Electron affinity, mean nearest-neighbour distance, energy above the bulk and ionisation energy of single layers: calculated values

We calculated the electron affinity, mean nearest-neighbour distance, energy above the bulk and ionisation energy of 7 single layers with rev-vdW-DF2, using VASP, and collected the results in the table below.

```
crystal       electron affinity (eV)  mean nearest-neighbour distance (Å)  energy above the bulk (J/m²)  ionisation energy (eV)
AgNO2                           5.44                                 1.48                          0.44                   6.617
V2PbO6                          5.51                                 1.79                          0.71                   7.716
SnF4                            6.94                                 1.97                          0.35                  10.844
CoNiBr4                         5.95                                 2.54                          0.24                   5.968
ScSiTe3                         4.90                                 2.57                          0.30                   5.466
ZrTi2Sn2Se10                    5.58                                 2.62                          0.32                   5.684
PbSb2Te4                        4.51                                 3.10                          0.37                   5.285
```

The data showed a general tendency for the mean nearest-neighbour distance to be smaller where the ionisation energy was higher. Against this tendency, the ionisation energy of SnF4 (10.844 eV) exceeded that of AgNO2 (6.617 eV), while the mean nearest-neighbour distance of SnF4, at 1.97 Å, was larger than that of AgNO2, at 1.48 Å.